The table below lists the density, mean nearest-neighbour distance, Fermi velocity and density of states near the Fermi level of 9 crystals that contain selenium, all calculated with PBE in VASP 6.6.1.

| crystal | structure | density (g/cm³) | mean nearest-neighbour distance (Å) | mean Fermi velocity (×10⁵ m/s) | DOS within 0.2 eV of the Fermi level (states/eV per atom) |
|---|---|---|---|---|---|
| CrAuSe2 | P-3m1 | 8.464 | 2.663 | 3.862 | 0.25 |
| BiSe | rock salt | 8.178 | 3.081 | 9.382 | 0.75 |
| AgSnSe2 | R-3m | 6.767 | 2.853 | 8.713 | 0.25 |
| CdSnSe2 | P4/mmm | 6.312 | 2.945 | 7.015 | 0.20 |
| CdPbSe2 | P4/mmm | 7.346 | 2.997 | 5.840 | 0.17 |
| GaAuSe2 | R3m | 6.637 | 2.500 | 3.504 | 0.25 |
| FePtSe2 | P-3m1 | 9.418 | 2.623 | 3.006 | 1.03 |
| CuBiSe2 | R3m | 6.421 | 2.580 | 3.204 | 0.33 |
| TiMoSe2 | P-3m1 | 7.367 | 2.589 | 3.503 | 0.78 |

In most cases, the crystal with the larger mean nearest-neighbour distance also has the higher Fermi velocity. Compare FePtSe2 with GaAuSe2. Although FePtSe2 has the larger mean nearest-neighbour distance of the two (2.623 Å against 2.500 Å), its Fermi velocity of 3.006 ×10⁵ m/s is lower than the 3.504 ×10⁵ m/s of GaAuSe2. One more exception: the mean nearest-neighbour distance is larger for CdPbSe2 (2.997 Å) than for AgSnSe2 (2.853 Å), but the Fermi velocity of CdPbSe2, 5.840 ×10⁵ m/s, is lower than the 8.713 ×10⁵ m/s found for AgSnSe2.